**Comparing density of states near the Fermi level and Fermi velocity among crystals of space group I4/mmm**

The table below lists the calculated density of states near the Fermi level and Fermi velocity of 15 crystals of space group I4/mmm, obtained with r2SCAN in GPAW 26.7.0. The structures used here come from a prior relaxation with PBEsol. The mean atomic mass in the table requires no calculation, since it follows from the formula.

| crystal | mean atomic mass (u) | DOS within 0.2 eV of the Fermi level (states/eV per atom) | mean Fermi velocity (×10⁵ m/s) |
|---|---|---|---|
| Ni2Au | 104.8 | 0.935 | 3.3 |
| Zr2Cd | 98.3 | 0.748 | 3.8 |
| Al3Mo | 44.2 | 0.674 | 3.6 |
| ZrAu2 | 161.7 | 0.522 | 2.5 |
| HfAu2 | 190.8 | 0.457 | 3.1 |
| NbPd3 | 103.0 | 0.443 | 4.8 |
| NiCu3 | 62.3 | 0.421 | 5.9 |
| Hf2Au | 184.7 | 0.313 | 5.5 |
| Al3Ag | 47.2 | 0.310 | 13.9 |
| NbSi2 | 49.7 | 0.288 | 7.2 |
| ZnCu2 | 64.2 | 0.282 | 11.0 |
| Pt2Si | 139.4 | 0.234 | 11.3 |
| AlAu2 | 140.3 | 0.222 | 12.3 |
| SnH2 | 40.2 | 0.214 | 10.8 |
| TaGa3 | 97.5 | 0.151 | 3.8 |

Among these crystals, Ni2Au has the highest density of states near the Fermi level at 0.935 states/eV per atom, while TaGa3 has the lowest at 0.151 states/eV per atom. The density of states near the Fermi level and the Fermi velocity tend to run counter to each other, with a higher density of states near the Fermi level generally accompanied by a lower Fermi velocity.

Still, there are departures from the trend, such as Al3Ag and TaGa3. Here Al3Ag has the higher density of states near the Fermi level, at 0.310 states/eV per atom against 0.151 states/eV per atom, while its Fermi velocity is higher, at 13.9 ×10⁵ m/s against 3.8 ×10⁵ m/s. The density of states near the Fermi level of Hf2Au, 0.313 states/eV per atom, is close to that of Al3Ag, 0.310 states/eV per atom. Their Fermi velocity values, however, are clearly apart (5.5 ×10⁵ m/s for Hf2Au and 13.9 ×10⁵ m/s for Al3Ag).